A computational survey of density, mean nearest-neighbour distance and minimum optical phonon frequency in crystals of space group P4/mmm

The table below summarises the density, mean nearest-neighbour distance and minimum optical phonon frequency of 16 crystals of space group P4/mmm. All values were obtained from SevenNet-l3i5 calculations performed in SevenNet 0.13.0.

```
crystal	density (g/cm³)	mean nearest-neighbour distance (Å)	min. optical phonon at Γ (cm⁻¹)
KScTi2O6	3.937	2.0788	-272
Ca2NiCuO6	4.522	2.0501	-85
ScAlAs2	4.617	2.7013	53
CaZr2SnSe6	4.673	2.8384	-112
SrCaCu2Se4	5.110	2.6331	47
Sr2NbAlO6	5.195	2.1047	-38
RbLaZr2O6	5.666	2.2589	-107
CrW3O12	5.857	1.9090	-457
La2MgTiO6	6.054	2.0899	-115
Ba2ScSbO6	6.158	2.1981	88
TaAlGe2O6	6.308	2.0316	-306
La2AlFeO6	6.552	2.0670	-149
LaMnZn2	7.026	2.7758	92
Cr6RhRuN2	8.121	2.0579	-215
Ba3Hf2TaO9	8.294	2.2488	66
TaWC2	14.766	2.2172	-77
```

The highest minimum optical phonon frequency in the table belongs to LaMnZn2 (92 cm⁻¹), and the lowest to CrW3O12 (-457 cm⁻¹). On the whole, the data show a positive tendency, with a larger mean nearest-neighbour distance mostly found alongside a higher minimum optical phonon frequency. One exception is Ba2ScSbO6 relative to CaZr2SnSe6. The minimum optical phonon frequency is 88 cm⁻¹ for Ba2ScSbO6 and -112 cm⁻¹ for CaZr2SnSe6, but the mean nearest-neighbour distance of Ba2ScSbO6, 2.1981 Å, is smaller than the 2.8384 Å of CaZr2SnSe6. Imaginary phonon frequencies appear in the table as negative values. Their occurrence demonstrates that the structure is not stable in the form considered.